Numerical experiment: volume per atom, density and minimum direct gap of crystals of three elements

The table lists the volume per atom, density and minimum direct gap of 10 crystals of three elements, all calculated with rev-vdW-DF2 in VASP 6.6.1.

```
crystal            volume per atom (Å³)  density (g/cm³)  minimum direct gap (eV)
In2AsBr (P-6m2)                    37.3              4.3                      0.2
FeC5O5 (C2/c)                      15.1              2.0                      3.5
ScB2N3 (Amm2)                       9.4              3.2                      0.6
CrMoSe4 (P-6m2)                    19.7              6.5                      0.6
Sb2TeSe2 (R3m)                     28.9              6.1                      0.3
HfGeTe4 (Cmc2_1)                   29.3              7.2                      0.3
B3AsN2 (Cm)                        10.5              3.6                      1.4
PbTiO3 (Amm2)                      12.5              8.1                      2.3
AlB2N3 (P6_3/mmc)                  11.3              2.2                      2.3
HfWO5 (Pmc2_1)                     16.2              6.5                      1.0
```

Of the crystals in the table, FeC5O5 has the largest minimum direct gap, at 3.5 eV, and In2AsBr the smallest, at 0.2 eV. On the whole, the minimum direct gap is smaller where the volume per atom is larger. FeC5O5 and ScB2N3 do not fit the pattern. With 15.1 Å³, FeC5O5 has a larger volume per atom than ScB2N3 with 9.4 Å³, yet the minimum direct gap of FeC5O5 (3.5 eV) is larger than that of ScB2N3 (0.6 eV). The 3 crystals that contain oxygen have a mean minimum direct gap of 2.3 eV, the remainder one of 0.8 eV.